# Mean nearest-neighbour distance and work function, computed for sheets that contain niobium

The following table gives mean nearest-neighbour distance and work function for 9 sheets that contain niobium, as calculated by GPAW at the PBE+D3(BJ) level.

```
crystal            form  mean nearest-neighbour distance (Å)  work function (eV)
NbWS4      single layer                                 2.42                5.87
ScNbSe2S2      2 layers                                 2.52                5.77
Nb2NiS5    single layer                                 2.34                5.58
NbSnSe2S2  single layer                                 2.53                5.51
NbWTe4         4 layers                                 2.75                4.78
NbAlTe4    single layer                                 2.77                4.92
NbWSn2S8   single layer                                 2.45                5.91
NbSeS          4 layers                                 2.51                5.61
NbWSe4         2 layers                                 2.55                5.44
```

In most cases, the larger the mean nearest-neighbour distance, the smaller the work function. One exception: mean nearest-neighbour distance is 2.52 Å for ScNbSe2S2 and 2.34 Å for Nb2NiS5, while work function is 5.77 eV for ScNbSe2S2 and 5.58 eV for Nb2NiS5, so the work function of ScNbSe2S2 is larger despite its larger mean nearest-neighbour distance.